Here are 8 crystals that contain vanadium with their density of states near the Fermi level, mean nearest-neighbour distance and density. Every value comes from a PW91 calculation in SIESTA 5.4.2.

| crystal | structure | DOS within 0.2 eV of the Fermi level (states/eV per atom) | mean nearest-neighbour distance (Å) | density (g/cm³) |
|---|---|---|---|---|
| HfV2WN2 | P4mm | 0.56 | 2.1187 | 11.4 |
| TaV2 | cubic Laves | 1.35 | 2.6703 | 10.3 |
| VN | NiAs type | 0.39 | 2.0594 | 6.2 |
| V3Si | Pm-3n | 1.52 | 2.4287 | 5.7 |
| VN | wurtzite | 0.50 | 1.8691 | 5.0 |
| VH2 | fluorite | 0.48 | 1.8217 | 4.7 |
| VWO5 | I4mm | 0.32 | 1.8225 | 4.5 |
| V2O5 | I4/mmm | 0.31 | 1.7925 | 2.8 |

Looking at mean nearest-neighbour distance, the range runs from 1.7925 Å for V2O5 up to 2.6703 Å for TaV2. A larger mean nearest-neighbour distance usually comes with a higher density here, with some exceptions. Take TaV2 and HfV2WN2: the mean nearest-neighbour distance is larger for TaV2 (2.6703 Å against 2.1187 Å), but the density is lower (10.3 g/cm³ against 11.4 g/cm³).